# Surface energy, minimum direct gap and mean nearest-neighbour distance of films with (11-20) faces

Below are surface energy, minimum direct gap and mean nearest-neighbour distance for 10 films with (11-20) faces. The values were computed with PBE, using the unnamed plane-wave code.

```
crystal           crystal structure    film  surface energy (J/m²)  minimum direct gap (eV)  mean nearest-neighbour distance (Å)
Li2TaSbO6(11-20)                R-3  10.4 Å                  1.201                      2.3                                1.938
HgSnCO(11-20)                   R3m   3.6 Å                  0.475                      0.9                                2.095
RbScO2(11-20)              P6_3/mmc   4.9 Å                  0.786                      1.8                                2.204
ZnS(11-20)                 wurtzite   3.8 Å                  0.292                      3.1                                2.264
Ga3InP4(11-20)                 P3m1   4.0 Å                  0.469                      2.0                                2.336
NaLaSeO(11-20)                  R3m   6.0 Å                  0.551                      1.8                                2.466
CdHgS2(11-20)                  P3m1   8.4 Å                  0.220                      1.3                                2.509
LiGaTe2(11-20)                  R3m   6.6 Å                  0.194                      1.1                                2.585
AlAgTe2(11-20)                 R-3m   8.2 Å                 −0.011                      2.2                                2.638
GaInSb2(11-20)                 P3m1   4.5 Å                  0.278                      1.3                                2.688
```

Crystals with a larger mean nearest-neighbour distance mostly have a lower surface energy. NaLaSeO(11-20) and ZnS(11-20) depart from this. The mean nearest-neighbour distance of NaLaSeO(11-20) is larger (2.466 Å against 2.264 Å), but its surface energy is higher (0.551 J/m² against 0.292 J/m²). The mean nearest-neighbour distance of GaInSb2(11-20), 2.688 Å, is the largest in the table. That of Li2TaSbO6(11-20), 1.938 Å, is the smallest.